Crystals with the spinel structure that contain oxygen: band gaps

r2SCAN calculations in GPAW give the band gaps of the 16 crystals with the spinel structure that contain oxygen listed here. The crystal structures come from an earlier relaxation with PBEsol. Unlike the other columns, the mean atomic mass comes from the formula alone.

```
crystal,mean atomic mass (u),band gap (eV)
Ag2WO4,66.2,2.0
PdRh2O4,53.7,0.0
Cu2WO4,53.6,1.2
ZnIn2O4,51.3,1.9
MgIn2O4,45.4,2.6
Ga2CdO4,45.1,2.3
MgRh2O4,42.0,1.6
Na2WO4,42.0,5.6
K2MoO4,34.0,4.9
Mg2SnO4,33.0,2.7
CdAl2O4,32.9,3.4
MgGa2O4,32.5,4.1
Zn2SiO4,31.8,3.3
Al2CoO4,25.3,2.3
Li2MoO4,24.8,4.3
MgAl2O4,20.3,6.2
```

Of all entries, MgAl2O4 has the largest band gap (6.2 eV) and PdRh2O4 the smallest (0.0 eV). In most cases, the crystals with the larger band gap have the lower mean atomic mass. Compare Na2WO4 with Al2CoO4: band gap 5.6 eV against 2.3 eV, mean atomic mass 42.0 u against 25.3 u. The band gap of Na2WO4 is larger, and still its mean atomic mass is higher. In the series MgAl2O4 6.2 eV, MgGa2O4 4.1 eV, MgIn2O4 2.6 eV, one element moves down its group and the band gap falls at each step.